## Calculated ionisation energy, mean nearest-neighbour distance and electron affinity of films with (10-10) faces

Below are the ionisation energy, mean nearest-neighbour distance and electron affinity of 13 films with (10-10) faces, each obtained from an r2SCAN+rVV10 calculation in the unnamed code.

| crystal | crystal structure | film | ionisation energy (eV) | mean nearest-neighbour distance (Å) | electron affinity (eV) |
|---|---|---|---|---|---|
| ZrGe2O6(10-10) | P-31m | 12.7 Å | 7.5 | 1.860 | 4.1 |
| Al4SbAs3(10-10) | – | 14 Å, Sb at the surface | 4.7 | 2.464 | 3.8 |
| Al4As3N(10-10) | – | 14 Å, N at the surface | 5.0 | 2.249 | 3.6 |
| Ba4CdHgSn2(10-10) | R-3m | 3.5 Å | 2.6 | 3.358 | 2.3 |
| AlInCu2O4(10-10) | P-3m1 | 10.8 Å | 4.9 | 1.880 | 4.2 |
| In6SbAs2P3(10-10) | P31m | 19.2 Å | 5.0 | 2.576 | 4.1 |
| CdS(10-10) | wurtzite | 10.7 Å | 6.2 | 2.479 | 4.4 |
| RbFeCl3(10-10) | P6_3/mmc | 12.2 Å | 3.8 | 2.631 | 3.7 |
| AlAs(10-10) | – | 14 Å, As at the surface | 5.6 | 2.424 | 3.8 |
| Al4As3P(10-10) | – | 14 Å, P at the surface | 5.7 | 2.391 | 3.8 |
| AlInO3(10-10) | P6_3/mmc | 5.6 Å | 6.3 | 1.886 | 4.1 |
| AlP(10-10) | wurtzite | 6.7 Å | 6.0 | 2.296 | 3.8 |
| SrNiO3(10-10) | P6_3mc | 9.3 Å | 4.5 | 1.998 | 2.8 |

Of all entries, CdS(10-10) shows the largest electron affinity (4.4 eV) and Ba4CdHgSn2(10-10) the smallest electron affinity (2.3 eV). A higher ionisation energy mostly goes with a larger electron affinity in this table. One case against the trend: for AlP(10-10) the ionisation energy is 6.0 eV and the electron affinity is 3.8 eV, for AlInCu2O4(10-10) the ionisation energy is 4.9 eV and the electron affinity is 4.2 eV. The higher ionisation energy here comes with the smaller electron affinity. Al4As3N(10-10) compared with Al4SbAs3(10-10) is an exception too. Although the ionisation energy of Al4As3N(10-10) is higher (5.0 eV against 4.7 eV), its electron affinity is smaller: 3.6 eV against 3.8 eV. Averaged over the 3 crystals that contain indium, the electron affinity is 4.1 eV. Averaged over the others, it is 3.6 eV.